# Films that contain beryllium: mean nearest-neighbour distance and surface energy

Below are mean nearest-neighbour distance and surface energy of 12 films that contain beryllium. The values come from PET-OMat-S calculations run in UPET.

```
crystal             crystal structure    film  mean nearest-neighbour distance (Å)  surface energy (J/m²)
Mg2BeCd2Te5(11-20)                R3m   4.5 Å                                 2.65                  0.172
BeTe(10-10)                  wurtzite  13.8 Å                                 2.41                  0.371
YNbBe2Si2(11-20)                P-3m1   5.6 Å                                 2.40                  1.670
LiBeAs(100)                    P4/nmm   9.4 Å                                 2.37                  0.608
NaBeAs(11-20)                P6_3/mmc   7.6 Å                                 2.37                  0.787
BeAg2SnSe4(100)                   I-4   8.8 Å                                 2.37                  0.487
ZrBeSi(11-20)                P6_3/mmc   5.6 Å                                 2.37                  2.165
Zn3BeSeS3(11-20)                 P3m1   7.5 Å                                 2.23                  0.244
Zn2BeSeS2(11-20)                 P3m1   7.5 Å                                 2.21                  0.260
BeSe(110)                 zinc blende   3.7 Å                                 2.14                  0.363
BeS(110)                  zinc blende   8.6 Å                                 2.06                  0.624
LiBeBO3(010)                      P-1  11.9 Å                                 1.50                  1.209
```

Mean nearest-neighbour distance and surface energy show no clear relation in this table. The mean nearest-neighbour distance of YNbBe2Si2(11-20) and BeAg2SnSe4(100) is almost equal, 2.40 Å and 2.37 Å. Their surface energy differs clearly: 1.670 J/m² against 0.487 J/m².